I have now computed formation energy, lattice parameter a and density for 11 crystals of space group I-42m that contain tellurium with MACE-MPA-0, running MACE, and the results are collected in the following table.

```
crystal     formation energy (eV/atom)  a (Å)  density (g/cm³)
Ga4GeSb2Te                       −0.17   6.11             5.24
AlCu2AgTe4                       −0.21   6.15             5.61
Mn2InCuTe4                       −0.24   6.33             5.19
CdCu2SnTe4                       −0.25   6.33             5.77
Mn2InAgTe4                       −0.25   6.45             5.19
GaAgHg2Te4                       −0.25   6.57             6.54
Mg2ZnHgTe4                       −0.61   6.50             5.03
Zn4TeSe2S                        −0.67   5.82             4.98
Ca2GaAgTe4                       −0.82   6.82             4.13
Ca2AlAgTe4                       −0.86   6.81             3.93
Mg4TeSe2S                        −1.20   6.07             3.11
```

GaAgHg2Te4 comes out with the highest density in the table, 6.54 g/cm³, while the lowest density, 3.11 g/cm³, belongs to Mg4TeSe2S. As far as I can see, the formation energy tends to follow the density: where the density is higher, the formation energy is usually higher too. The trend does not hold for GaAgHg2Te4 and Ga4GeSb2Te. Although the density of GaAgHg2Te4 is higher (6.54 g/cm³ compared with 5.24 g/cm³), its formation energy of −0.25 eV/atom is lower than the −0.17 eV/atom of Ga4GeSb2Te.